Crystals of space group R32: net spin moments per atom

The table lists the net spin moments per atom of 11 crystals of space group R32, calculated with PBE in VASP 6.6.1. Mean atomic mass comes from the formula alone, not from the calculations.

| crystal | net moment per atom (μB) | mean atomic mass (u) |
|---|---|---|
| Mg4Ni3Ge | 0.0 | 43.2 |
| ScAl9Co3 | 0.0 | 35.7 |
| CrAl3Fe2 | 0.0 | 40.8 |
| CaAl9Fe3 | 0.0 | 34.7 |
| Fe6TeSe5 | 0.0 | 71.5 |
| LuSc2TiO6 | 0.1 | 40.9 |
| SrHfTi2O6 | 0.2 | 45.8 |
| Li8Fe3Pt3Si2 | 0.4 | 54.0 |
| Fe3Au3O8 | 0.6 | 63.3 |
| GdYAl2O6 | 0.7 | 39.6 |
| GaFeO3 | 1.0 | 34.7 |

The 5 crystals that contain oxygen have a mean net spin moment per atom of 0.5 μB, the others one of 0.1 μB. Here mean atomic mass and net spin moment per atom vary without a clear connection.